I calculated the minimum direct gaps of 7 crystals that contain selenium with r2SCANh, running the unnamed code, and set out the values in the table below. The crystal structures used here had previously been relaxed with PBE. Note that only the mean atomic mass is not calculated here: it is determined by the formula.

```
crystal             minimum direct gap (eV)  mean atomic mass (u)
Sr3SiSe (P3m1)                         1.34                  74.0
CdSe (wurtzite)                        1.57                  95.7
Cd4SeS3 (P3m1)                         1.70                  78.1
AlInCu2Se4 (P-3m1)                     1.73                  73.1
PdSeS (Pca2_1)                         1.92                  72.5
Mg2ZnCdSe4 (Cm)                        2.63                  67.8
Zn4SeS3 (P3m1)                         2.65                  54.6
```

The minimum direct gap ranges from 1.34 eV for Sr3SiSe to 2.65 eV for Zn4SeS3. There is a tendency, though not a strict one, for the minimum direct gap to decrease as the mean atomic mass increases. A counterexample: CdSe (mean atomic mass 95.7 u, minimum direct gap 1.57 eV) and Sr3SiSe (mean atomic mass 74.0 u, minimum direct gap 1.34 eV). The mean atomic mass of CdSe is higher, yet its minimum direct gap is larger.